# Computed transverse speed of sound, density and longitudinal speed of sound for crystals of space group Pm-3n

For 12 crystals of space group Pm-3n, the table gives the transverse speed of sound, density and longitudinal speed of sound as calculated with r2SCAN in the unnamed plane-wave code.

```
crystal  transverse speed of sound (km/s)  density (g/cm³)  longitudinal speed of sound (km/s)
AlW3                                3.152             15.6                                5.51
Ta3Si                               2.401             14.3                                4.71
Hf3Ge                               2.002             12.7                                3.84
Nb3Ir                               3.100             11.4                                5.76
Nb3Bi                               2.611             10.6                                5.00
Mo3Ge                               3.595             10.0                                6.52
TiMo3                               2.855              8.8                                6.04
Nb3Ni                               3.132              8.6                                5.94
Fe3As                               2.871              8.1                                5.31
Nb3Si                               3.211              7.7                                6.19
V3Ni                                3.849              7.1                                7.09
Cr3Si                               5.018              6.8                                8.55
```

- Where the density is higher, the longitudinal speed of sound is mostly lower.
- A counterexample is Mo3Ge, whose density of 10.0 g/cm³ is higher than the 8.1 g/cm³ of Fe3As, while its longitudinal speed of sound, 6.52 km/s, is higher than the 5.31 km/s found for Fe3As.
- The density ranges from 6.8 g/cm³ for Cr3Si to 15.6 g/cm³ for AlW3.